# Table of density of states near the Fermi level, degree of spin polarisation near the Fermi level and maximum atomic spin moment for crystals of space group Fm-3m

Here are the density of states near the Fermi level, degree of spin polarisation near the Fermi level and maximum atomic spin moment of 13 crystals of space group Fm-3m, as obtained from r2SCAN calculations with VASP 6.6.1. All geometries come from an earlier relaxation with PBE. The mean atomic mass column needs no calculation, since it is fixed by the formula.

\begin{tabular}{lrrrr}
\hline
crystal & DOS within 0.2 eV of the Fermi level (states/eV per atom) & degree of spin polarisation (\%) & mean atomic mass (u) & max. spin moment of an atom (μB) \\
\hline
Mn3Si & 0.843 & 28 & 48.2 & 2.9 \\
ZrCrF6 & 0.526 & 100 & 32.2 & 3.7 \\
La2HfCoO6 & 0.519 & 100 & 61.1 & 2.7 \\
Ba2CdOsO6 & 0.512 & 100 & 67.3 & 1.4 \\
Ba2ZnOsO6 & 0.469 & 100 & 62.6 & 1.4 \\
Sr2MnCoO6 & 0.450 & 47 & 38.5 & 3.0 \\
Ca2ZrFeO6 & 0.360 & 100 & 32.3 & 1.8 \\
Ba2NbRuO6 & 0.329 & 100 & 56.5 & 0.8 \\
Sc2MnFeO6 & 0.309 & 80 & 29.7 & 3.6 \\
TaFePb2S6 & 0.283 & 71 & 84.4 & 3.7 \\
La2MnFeO6 & 0.266 & 83 & 48.5 & 3.6 \\
Y2MnFeO6 & 0.232 & 98 & 38.5 & 3.6 \\
Cs2TlNiF6 & 0.222 & 100 & 64.3 & 1.2 \\
\hline
\end{tabular}

In this table the density of states near the Fermi level and the mean atomic mass show no clear relation. A close match in density of states near the Fermi level does not mean a close mean atomic mass. ZrCrF6 and La2HfCoO6 have 0.526 states/eV per atom and 0.519 states/eV per atom, but 32.2 u and 61.1 u. Along Sc2MnFeO6 0.309 states/eV per atom, Y2MnFeO6 0.232 states/eV per atom, La2MnFeO6 0.266 states/eV per atom, with a single element swapped down the group, the density of states near the Fermi level does not change steadily in either direction.